**Worked example: distance to the site's neighbours, change in volume per atom and maximum gap near the Fermi level of point defects in crystals that contain sulfur**

In this exercise we look at 8 point defects in crystals that contain sulfur. For each one, the distance to the site's neighbours, change in volume per atom and maximum gap near the Fermi level were calculated with HSE06+D3, using VASP.

| crystal | crystal structure | defect | mean distance to neighbours (Å) | change in volume (%) | max. gap near the Fermi level (eV) |
|---|---|---|---|---|---|
| Bi2Te2S | R-3m | Si-doped, cell of 35 atoms | 2.9660 | −1.1 | 0.454 |
| Sb2S3 | Pnma | Se-doped, cell of 40 atoms | 2.6494 | 0.8 | 1.810 |
| Sb2AsS2 | C2/m | In-doped, cell of 30 atoms | 2.5734 | 0.7 | 1.018 |
| SnS2 | P6_3mc | 5.56% Se | 2.5176 | −0.4 | 2.074 |
| HgS | P3_221 | 8.33% Cd | 2.4930 | −2.7 | 2.267 |
| P2S7 | P-1 | Sb-doped, cell of 36 atoms | 2.4893 | 1.7 | 1.699 |
| SiS2 | CdI2 type | 5.56% Se | 2.4075 | 1.0 | 2.121 |
| GaS | R-3m | 25% Al | 2.3550 | −0.2 | 2.382 |

The maximum gap near the Fermi level ranges from 0.454 eV for Si-doped Bi2Te2S up to 2.382 eV for GaS with 25% Al. Comparing the columns, crystals with a larger maximum gap near the Fermi level mostly have a smaller distance to the site's neighbours. A departure from this is found for SnS2 with 5.56% Se and Sb-doped P2S7. Although the maximum gap near the Fermi level of SnS2 with 5.56% Se is larger (2.074 eV versus 1.699 eV), its distance to the site's neighbours is larger (2.5176 Å versus 2.4893 Å).